### Crystals that contain boron: elastic constant C11, estimated Vickers hardness, elastic constant C44 and lattice thermal conductivity at 300 K

For 6 crystals that contain boron, we calculated elastic constant C11, estimated Vickers hardness, elastic constant C44 and lattice thermal conductivity at 300 K with PET-OMat-S, using UPET. The results are given in the following table.

| crystal | C11 (GPa) | estimated Vickers hardness (GPa) | C44 (GPa) | lattice thermal conductivity at 300 K (W/(m K)) |
|---|---|---|---|---|
| AlGaBP3 (P3m1) | 164.9 | 9 | 51 | 23.94 |
| GaB2SbAs2 (I-4m2) | 174.4 | 9 | 74 | 48.14 |
| GaBPN (P3m1) | 314.2 | 17 | 84 | 104.12 |
| GaBP2 (P-4m2) | 214.8 | 11 | 92 | 70.54 |
| B2SbAs (P-4m2) | 238.4 | 14 | 109 | 252.75 |
| B4PN3 (P-43m) | 556.2 | 38 | 284 | 125.79 |

When the crystals are compared pairwise, the one with the higher estimated Vickers hardness mostly has the higher elastic constant C11 too.